Listed below are 11 crystals that contain iron with their formation energy, mean nearest-neighbour distance and maximum atomic spin moment, each worked out in VASP 6.6.1 with PBEsol.

```
crystal       structure  formation energy (eV/atom)  mean nearest-neighbour distance (Å)  max. spin moment of an atom (μB)
La3YFe4O12        Im-3m                       -2.45                                 2.05                              2.44
SrZrFe2O6          Imm2                       -2.25                                 1.98                              2.60
NbFeIr2O8          Imm2                       -1.49                                 1.91                              0.89
Ta5NbFe2S12        P321                       -1.12                                 2.32                              0.42
Lu2Fe3Ru3Si4       P2/m                       -0.65                                 2.44                              1.40
La3Fe4Ir4B6        Fmm2                       -0.54                                 2.22                              0.85
Ti2MnFe          P4/mmm                       -0.39                                 2.54                              0.63
AlFe2W          Heusler                       -0.25                                 2.51                              0.50
FeNiPt2            Pmmm                       -0.18                                 2.63                              2.93
FeCo3Ni3Pt        P-4m2                       -0.04                                 2.47                              2.67
FeCo2Pd2           C2/m                        0.05                                 2.48                              2.83
```

Looking down the mean nearest-neighbour distance column, the largest value belongs to FeNiPt2 (2.63 Å) and the smallest to NbFeIr2O8 (1.91 Å). If you sort the crystals by mean nearest-neighbour distance, the formation energy generally climbs along with it, if not at every single step. Ti2MnFe goes against this: its mean nearest-neighbour distance is larger than that of FeCo3Ni3Pt (2.54 Å against 2.47 Å), yet its formation energy is lower (-0.39 eV/atom against -0.04 eV/atom). Comparing La3YFe4O12 with NbFeIr2O8 gives a further exception. Although La3YFe4O12 has the larger mean nearest-neighbour distance of the two (2.05 Å versus 1.91 Å), its formation energy is lower: -2.45 eV/atom for La3YFe4O12 and -1.49 eV/atom for NbFeIr2O8.

Keep in mind that these calculations say nothing about whether every crystal here can be made, and some are known only on paper.